The maximum zone-centre phonon frequency without LO shift and bulk modulus given below for 11 crystals that contain gallium come from calculations with PBEsol in the unnamed plane-wave code.

```
crystal,"max. phonon at Γ, no LO shift (cm⁻¹)",bulk modulus (GPa)
GaInO3 (R-3),633.35,189.29
Sc3GaO (Pm-3m),531.86,114.43
ScGa3C3 (P-6m2),602.92,121.12
LaGaRu (P4/nmm),235.22,65.74
Ga5AsP4 (I-4),381.92,81.68
Ga5AsP4 (Cm),377.92,81.67
Al2Ga2SnO8 (C2/m),819.78,162.89
AlGa2InSb4 (Amm2),309.10,49.05
GaRh3Ge2 (P6/mmm),303.53,173.46
Sr3GaO (Pm-3m),240.85,42.22
ThGa12 (Fm-3m),321.84,63.21
```

The bulk modulus and the maximum zone-centre phonon frequency without LO shift broadly rise together: a higher bulk modulus usually comes with a higher maximum zone-centre phonon frequency without LO shift. A counterexample is GaRh3Ge2, whose bulk modulus (173.46 GPa) is higher than that of Ga5AsP4 (I-4) (81.68 GPa) but whose maximum zone-centre phonon frequency without LO shift (303.53 cm⁻¹) is lower than the value for Ga5AsP4 (I-4) (381.92 cm⁻¹).